Computed volume per atom, minimum optical phonon frequency and maximum zone-centre phonon frequency without LO shift across crystals of two elements

Listed are 6 crystals of two elements together with their volume per atom, minimum optical phonon frequency and maximum zone-centre phonon frequency without LO shift. The numbers come from calculations with SCAN, run in VASP 6.6.1. The mean atomic mass is not a calculated result. It follows directly from the chemical formula.

```json
[
  {"crystal": "BP", "structure": "wurtzite", "volume per atom (Å³)": 11.556, "min. optical phonon at Γ (cm⁻¹)": 237, "mean atomic mass (u)": 20.89, "max. phonon at Γ, no LO shift (cm⁻¹)": 822.1},
  {"crystal": "SiC", "structure": "wurtzite", "volume per atom (Å³)": 10.299, "min. optical phonon at Γ (cm⁻¹)": 273, "mean atomic mass (u)": 20.05, "max. phonon at Γ, no LO shift (cm⁻¹)": 863.0},
  {"crystal": "TaNb", "structure": "P4/mmm", "volume per atom (Å³)": 18.217, "min. optical phonon at Γ (cm⁻¹)": 125, "mean atomic mass (u)": 136.93, "max. phonon at Γ, no LO shift (cm⁻¹)": 172.8},
  {"crystal": "Mg2Ge", "structure": "antifluorite", "volume per atom (Å³)": 21.384, "min. optical phonon at Γ (cm⁻¹)": 219, "mean atomic mass (u)": 40.41, "max. phonon at Γ, no LO shift (cm⁻¹)": 260.9},
  {"crystal": "GaAs", "structure": "wurtzite", "volume per atom (Å³)": 22.735, "min. optical phonon at Γ (cm⁻¹)": 31, "mean atomic mass (u)": 72.32, "max. phonon at Γ, no LO shift (cm⁻¹)": 268.1},
  {"crystal": "Mg2Si", "structure": "antifluorite", "volume per atom (Å³)": 20.960, "min. optical phonon at Γ (cm⁻¹)": 268, "mean atomic mass (u)": 25.56, "max. phonon at Γ, no LO shift (cm⁻¹)": 290.8}
]
```

The volume per atom mostly runs against the minimum optical phonon frequency. Crystals whose minimum optical phonon frequency is higher generally show a smaller volume per atom. The trend does not hold for Mg2Ge compared with TaNb. Although Mg2Ge has the higher minimum optical phonon frequency, 219 cm⁻¹ against 125 cm⁻¹, its volume per atom of 21.384 Å³ is larger than the 18.217 Å³ of TaNb.

SiC and Mg2Si are almost equal in minimum optical phonon frequency, at 273 cm⁻¹ and 268 cm⁻¹. In volume per atom they are clearly apart, at 10.299 Å³ and 20.960 Å³. The largest volume per atom in the table belongs to GaAs, at 22.735 Å³. At the other end, SiC has the smallest volume per atom, at 10.299 Å³.